**Films with (010) faces compared by work function and mean nearest-neighbour distance**

This table gives the work function and mean nearest-neighbour distance of 13 films with (010) faces. The figures were calculated, using PBEsol within VASP 6.6.1.

\begin{tabular}{lrrrr}
\hline
crystal & crystal structure & film & work function (eV) & mean nearest-neighbour distance (Å) \\
\hline
AlInAg4Sn2(010) & – & 10 Å, Al at the surface & 4.4 & 2.77 \\
W3Mo(010) & P2\_1/m & 6.7 Å & 4.9 & 2.67 \\
W2Mo(010) & Fmmm & 11.1 Å & 4.8 & 2.67 \\
WMo(010) & – & 9 Å, Mo at the surface & 4.8 & 2.66 \\
TiPdSi2(010) & P2\_1/m & 7.0 Å & 4.5 & 2.41 \\
NiPdGe2(010) & Pmc2\_1 & 12.0 Å & 4.4 & 2.40 \\
CaBAs(010) & C2/m & 7.1 Å & 3.4 & 2.26 \\
YSc2InN4(010) & C2/m & 4.9 Å & 3.9 & 2.19 \\
BaSrCuO3(010) & Imm2 & 6.0 Å & 3.3 & 2.13 \\
Ta4VC5(010) & Immm & 6.6 Å & 3.7 & 2.12 \\
CuF2(010) & P2\_1/c & 7.0 Å & 7.3 & 1.89 \\
FeCoB2(010) & Pmc2\_1 & 3.9 Å & 4.8 & 1.86 \\
LiTaO3(010) & Cmcm & 7.5 Å & 5.4 & 1.86 \\
\hline
\end{tabular}

The work function ranges from 3.3 eV for BaSrCuO3(010) up to 7.3 eV for CuF2(010). Knowing the work function of a crystal here tells us little about its mean nearest-neighbour distance.